Mean nearest-neighbour distances for a set of crystals that contain sulfur

Calculated mean nearest-neighbour distances are given for 13 crystals that contain sulfur, using PET-OMat-S as implemented in UPET. The mean atomic mass is not a calculated result but follows from the formula.

```
crystal    structure  mean nearest-neighbour distance (Å)  mean atomic mass (u)
SmS        rock salt                                2.832                  91.2
Y4BiSbS3       P-6m2                                2.829                  86.9
Zr6FeTeS         P-6                                2.702                  84.8
Cd8Se3S5        P3m1                                2.591                  81.0
In2S3         I4_1md                                2.457                  65.2
ZnSnS2          Pmmm                                2.631                  62.1
Zn3SeS2        P-3m1                                2.581                  56.5
Zr4SeS7          R3m                                2.584                  55.7
Li2WSnS6          R3                                2.395                  50.9
MgZn3SeS3       P3m1                                2.383                  49.4
Na2V3TeS6      P-62m                                2.468                  43.2
ScMnS2        P4/mmm                                2.586                  41.0
Mg5Se2S3         R3m                                2.490                  37.6
```

Among all entries, SmS has the largest mean nearest-neighbour distance at 2.832 Å, while MgZn3SeS3 has the smallest at 2.383 Å. Where the mean nearest-neighbour distance is larger, the mean atomic mass is usually higher too. This does not hold for ScMnS2 and In2S3: ScMnS2 has the larger mean nearest-neighbour distance (2.586 Å against 2.457 Å), but its mean atomic mass is lower (41.0 u against 65.2 u). With a mean nearest-neighbour distance of 2.457 Å, In2S3 is close to Na2V3TeS6 (2.468 Å). Their mean atomic masses, however, are 65.2 u and 43.2 u.